# Calculated formation energy and degree of spin polarisation near the Fermi level of crystals of space group Imma

Calculations with PBEsol in GPAW 26.7.0 gave the formation energy and degree of spin polarisation near the Fermi level of 8 crystals of space group Imma, which are collected in the table below. Unlike the other columns, the mean atomic mass was taken from the formula rather than calculated.

| crystal | formation energy (eV/atom) | mean atomic mass (u) | degree of spin polarisation (%) |
|---|---|---|---|
| NbCoCu | −0.01 | 72 | 5.77 |
| FeNi2Pt | −0.11 | 92 | 59.15 |
| CeFeRu | −0.20 | 99 | 33.58 |
| SrFePt | −0.24 | 113 | 50.99 |
| CeCoRu | −0.24 | 100 | 30.64 |
| LuVO3 | −2.86 | 55 | 99.38 |
| YVO3 | −2.95 | 38 | 98.99 |
| LaVO3 | −2.97 | 48 | 95.32 |

Crystals with a higher degree of spin polarisation near the Fermi level tended to have a lower formation energy. This tendency did not hold for FeNi2Pt and CeCoRu. Although FeNi2Pt had the higher degree of spin polarisation near the Fermi level (59.15 % against 30.64 %), its formation energy of −0.11 eV/atom was higher than the −0.24 eV/atom of CeCoRu. A mean degree of spin polarisation near the Fermi level of 97.90 % was found for the 3 crystals that contain vanadium, against 36.03 % for the rest.